**Maximum atomic spin moment and formation energy for crystals of four elements**

Calculations with PBE+U in VASP 6.6.1 gave the maximum atomic spin moment and formation energy shown here. The table contains 9 crystals of four elements.

```
crystal,structure,max. spin moment of an atom (μB),formation energy (eV/atom)
Sr8VPt3O16,I-4,1.0,-2.48
Zn2Co3NiO8,R-3m,1.5,-1.45
Gd5In11Fe4Ni2,Cmmm,7.0,-0.24
MnSeO4F,Pnma,3.9,-1.61
Ba4CoRe2O12,R-3m,2.7,-2.65
Sr3FeGe5O14,C2,3.7,-2.49
Cs2Li3MnO4,Ibam,3.7,-1.91
Ca2VCoO6,Cm,0.0,-2.48
BaEuZr2O6,P4/mmm,6.7,-3.69
```

The maximum atomic spin moment varies without a clear pattern when the crystals are compared by formation energy. Among these crystals, the formation energy is highest for Gd5In11Fe4Ni2 (-0.24 eV/atom). It is lowest for BaEuZr2O6 (-3.69 eV/atom). The formation energy is almost equal for Sr3FeGe5O14 (-2.49 eV/atom) and Ca2VCoO6 (-2.48 eV/atom). The maximum atomic spin moment is 3.7 μB for Sr3FeGe5O14 and 0.0 μB for Ca2VCoO6.